Calculated mean nearest-neighbour distance, formation energy and density for crystals that contain iridium

Listed here are 9 crystals that contain iridium together with their mean nearest-neighbour distance, formation energy and density, each obtained from an r2SCAN+SOC calculation in the unnamed code.

| crystal | structure | mean nearest-neighbour distance (Å) | formation energy (eV/atom) | density (g/cm³) |
|---|---|---|---|---|
| V5Ir | Cmmm | 2.5397 | -0.36 | 9.35 |
| PdIrGe2 | Pmc2_1 | 2.4704 | -0.40 | 11.63 |
| RhIrMo6 | Pm-3 | 2.5539 | -0.05 | 11.83 |
| Ga2CuIr | P4/mmm | 2.5887 | -0.19 | 12.11 |
| IrB2 | P6_3/mmc | 2.0263 | -0.05 | 12.47 |
| AlIrWMo | Pmmm | 2.6360 | -0.29 | 13.97 |
| LaIr5 | P6/mmm | 2.7237 | -0.33 | 17.07 |
| PtIrWMo | Pmmm | 2.7309 | -0.27 | 18.50 |
| ThIr5 | P6/mmm | 2.7205 | -0.47 | 18.74 |

The mean nearest-neighbour distance ranges from 2.0263 Å for IrB2 to 2.7309 Å for PtIrWMo. There is a broad tendency for the density to follow the mean nearest-neighbour distance, so that a larger mean nearest-neighbour distance mostly comes with a higher density. Not every pair follows it, however. For V5Ir the mean nearest-neighbour distance is 2.5397 Å and for IrB2 it is 2.0263 Å, so V5Ir has the larger mean nearest-neighbour distance, but its density of 9.35 g/cm³ is lower than the 12.47 g/cm³ found for IrB2.